Crystals that contain carbon: effective hole mass and effective electron mass

Calculations with PBE, run in ABINIT 10.8.3, provide the effective hole mass and effective electron mass of the 6 crystals that contain carbon in the table below. PBEsol provides the relaxed crystal structures that these calculations start from. The calculations do not produce the mean atomic mass. It follows from the formula.

| crystal | structure | mean atomic mass (u) | hole mass (mₑ) | electron mass (mₑ) |
|---|---|---|---|---|
| SiC | R3m | 20 | 0.610 | 0.3 |
| Si7SnC8 | P3m1 | 26 | 0.618 | 0.4 |
| ZrSiC2 | R3m | 36 | 0.771 | 0.5 |
| ZrSiC2 | P3m1 | 36 | 0.584 | 0.5 |
| HfSiC2 | P3m1 | 58 | 0.803 | 0.6 |
| TiSiC2 | P3m1 | 25 | 1.588 | 0.7 |

The effective electron mass ranges from 0.3 mₑ for SiC to 0.7 mₑ for TiSiC2. Crystals with a larger effective hole mass mostly have a larger effective electron mass as well.

The tendency does not hold for Si7SnC8 and ZrSiC2 (P3m1). Although Si7SnC8 has a larger effective hole mass (0.618 mₑ against 0.584 mₑ), its effective electron mass is smaller than that of ZrSiC2 (P3m1) (0.4 mₑ against 0.5 mₑ). Steps down the group sometimes raise and sometimes lower the effective electron mass, as the series TiSiC2 0.7 mₑ, ZrSiC2 (P3m1) 0.5 mₑ, HfSiC2 0.6 mₑ shows.